Minimum direct gap and effective electron mass of crystals of space group Cm

Take 14 crystals of space group Cm. Their minimum direct gap and effective electron mass were worked out with r2SCAN in GPAW, and that is what the table shows. The crystal structures were relaxed beforehand with PBEsol, and these calculations start from those structures. Unlike the other columns, the mean atomic mass follows from the formula alone.

```
crystal     mean atomic mass (u)  minimum direct gap (eV)  electron mass (mₑ)
CsGeI2Br                  107.85                    0.814                0.20
AlIn3As2P2                 72.90                    1.107                0.08
Ga6SbAs2P3                 65.24                    0.736                0.12
Al2Ga4As5P                 61.54                    1.467                0.14
Ga2InP3                    57.86                    1.511                0.22
YGa4InN6                   47.22                    1.730                0.17
CsPTeH2O3                  42.69                    3.150                0.82
AlGa4InN6                  42.06                    2.072                0.19
NaLuC4                     41.00                    3.294                0.82
RbPTeH2O3                  36.76                    3.403                0.74
ScAlGaInO6                 35.25                    3.659                0.36
NaPTeH2O3                  28.95                    3.411                0.66
Sc5AlN6                    27.98                    1.999                0.46
Al2PN                      24.74                    1.030                0.31
```

There is a tendency here: where the minimum direct gap is larger, the effective electron mass is usually larger too. The tendency does not hold for every pair. YGa4InN6 has the larger minimum direct gap (1.730 eV against 1.030 eV for Al2PN), yet its effective electron mass of 0.17 mₑ is smaller than that of Al2PN, at 0.31 mₑ. The 3 crystals that contain hydrogen have a mean effective electron mass of 0.74 mₑ, while the others average 0.28 mₑ.